## Crystals that contain zirconium and their computed shear modulus, maximum zone-centre phonon frequency without LO shift and elastic constant C44

Calculations with SevenNet-l3i5 in SevenNet supply the shear modulus, maximum zone-centre phonon frequency without LO shift and elastic constant C44 of 17 crystals that contain zirconium, and the table collects the results.

<table>
<tr><th>crystal</th><th>shear modulus (GPa)</th><th>max. phonon at Γ, no LO shift (cm⁻¹)</th><th>C44 (GPa)</th></tr>
<tr><td>CaZrNi2Sb2 (R3m)</td><td>34</td><td>221.6</td><td>40.0</td></tr>
<tr><td>Zr3GaMo3Sn (R3)</td><td>54</td><td>253.9</td><td>67.4</td></tr>
<tr><td>ZrNiP (P-62m)</td><td>47</td><td>311.5</td><td>75.1</td></tr>
<tr><td>ZrNi4Pd (F-43m)</td><td>69</td><td>350.8</td><td>76.2</td></tr>
<tr><td>Zr4NbN5 (R-3m)</td><td>114</td><td>470.0</td><td>143.4</td></tr>
<tr><td>ZrVC (R3m)</td><td>47</td><td>602.9</td><td>25.5</td></tr>
<tr><td>CaSc2ZrO6 (R3)</td><td>66</td><td>623.3</td><td>64.6</td></tr>
<tr><td>ZrTiCo2O6 (R3)</td><td>45</td><td>646.2</td><td>36.9</td></tr>
<tr><td>ZrTiC2 (P4/nmm)</td><td>160</td><td>654.6</td><td>134.7</td></tr>
<tr><td>Zr2Ta3NbN6 (P-6m2)</td><td>146</td><td>706.7</td><td>146.8</td></tr>
<tr><td>Ba2ScZrO6 (Fm-3m)</td><td>64</td><td>720.0</td><td>57.0</td></tr>
<tr><td>ZrHfCN (P3m1)</td><td>120</td><td>720.4</td><td>99.1</td></tr>
<tr><td>Ba3ZrSn2O9 (P-3m1)</td><td>89</td><td>742.2</td><td>90.7</td></tr>
<tr><td>Zr2Hf3NO4 (R3m)</td><td>51</td><td>746.2</td><td>64.2</td></tr>
<tr><td>ZrHfAl4C5 (R3m)</td><td>124</td><td>757.6</td><td>117.4</td></tr>
<tr><td>ZrSi4C5 (I-4)</td><td>89</td><td>763.6</td><td>119.0</td></tr>
<tr><td>ScZrTaO6 (P4_2nm)</td><td>88</td><td>785.3</td><td>83.3</td></tr>
</table>

The shear modulus ranges from 34 GPa for CaZrNi2Sb2 up to 160 GPa for ZrTiC2, so these two crystals mark the lowest and the highest shear modulus in the table. On the whole, the elastic constant C44 and the shear modulus rise together: where the elastic constant C44 is higher, the shear modulus is mostly higher too, with some exceptions. ZrNiP and Ba2ScZrO6 run against this tendency. ZrNiP has the higher elastic constant C44 (75.1 GPa against 57.0 GPa), while its shear modulus of 47 GPa is lower than the 64 GPa of Ba2ScZrO6. Another case runs against the tendency too. The elastic constant C44 of CaZrNi2Sb2 is higher than that of ZrVC, 40.0 GPa as against 25.5 GPa, but CaZrNi2Sb2 shows a lower shear modulus, 34 GPa as opposed to 47 GPa. Among the crystals in the table, 3 contain nickel. Their mean shear modulus is 50 GPa, whereas the mean for the others is 90 GPa.

Calculations like these leave open whether every crystal listed here can be made. Some of them exist only on paper.